# Crystals of space group R3m that contain sulfur: calculated volume per atom and density

The table lists the volume per atom and density of 8 crystals of space group R3m that contain sulfur, calculated with PET-OMat-S in UPET.

| crystal | volume per atom (Å³) | density (g/cm³) |
|---|---|---|
| Cd5Te2Se2S | 31.6 | 5.292 |
| CdS | 26.2 | 4.585 |
| Ga4CdAs4S | 24.3 | 4.950 |
| Mg4Cd3Se3S4 | 26.0 | 3.650 |
| ScAuSeS | 20.7 | 7.077 |
| InAgS2 | 22.5 | 5.288 |
| Ag4Sb4Se7S | 23.9 | 6.537 |
| ZnBeS2 | 17.3 | 3.325 |

Across these crystals, the volume per atom does not follow the density in any clear way. Density equals the mean atomic mass divided by the volume per atom. With mass in u and volume in Å³, multiplying by 1.6605 gives g/cm³. Averaged over the 4 crystals that contain cadmium, the volume per atom is 27.0 Å³, against 21.1 Å³ for the other crystals. Cd5Te2Se2S has the largest volume per atom in the table, and ZnBeS2 has the smallest volume per atom.